Calculations with SevenNet-l3i5+D3(BJ) in SevenNet give the mean nearest-neighbour distance and surface energy of the 9 films with (100) faces listed in the table below.

```
crystal          crystal structure    film  mean nearest-neighbour distance (Å)  surface energy (J/m²)
SiO2(100)                   Pna2_1  10.2 Å                               1.5861                   2.16
LaTaSiGeO8(100)              I-4m2  10.4 Å                               1.7858                   0.83
ZrTiO4(100)                  I-4m2   7.8 Å                               1.9207                   0.87
Mg4NiO5(100)                  C2/m  17.1 Å                               2.0305                   3.36
YSc2In2N5(100)                C2/m  18.7 Å                               2.2221                   2.03
Bi2SeO2(100)                I4/mmm   3.9 Å                               2.3051                   0.63
Cd3Br4F2(100)               I4/mmm  16.2 Å                               2.4443                   0.17
GaInSbAs(100)                 Pmm2  10.9 Å                               2.5865                   0.56
In3As2P(100)                    C2   6.3 Å                               2.5954                   0.73
```

Crystals with a higher surface energy tend to have a smaller mean nearest-neighbour distance, though the rule is not without exceptions. Compare Mg4NiO5(100) with LaTaSiGeO8(100). The surface energy is 3.36 J/m² for Mg4NiO5(100) and 0.83 J/m² for LaTaSiGeO8(100), so that of Mg4NiO5(100) is higher. Even so, the mean nearest-neighbour distance of Mg4NiO5(100), 2.0305 Å, is larger than that of LaTaSiGeO8(100), 1.7858 Å. The comparison of In3As2P(100) with Cd3Br4F2(100) likewise runs against the trend. The surface energy of In3As2P(100) is higher (0.73 J/m² versus 0.17 J/m²), but its mean nearest-neighbour distance of 2.5954 Å is larger than the 2.4443 Å of Cd3Br4F2(100). Of all the crystals in the table, Mg4NiO5(100) has the highest surface energy, 3.36 J/m², and Cd3Br4F2(100) the lowest, 0.17 J/m².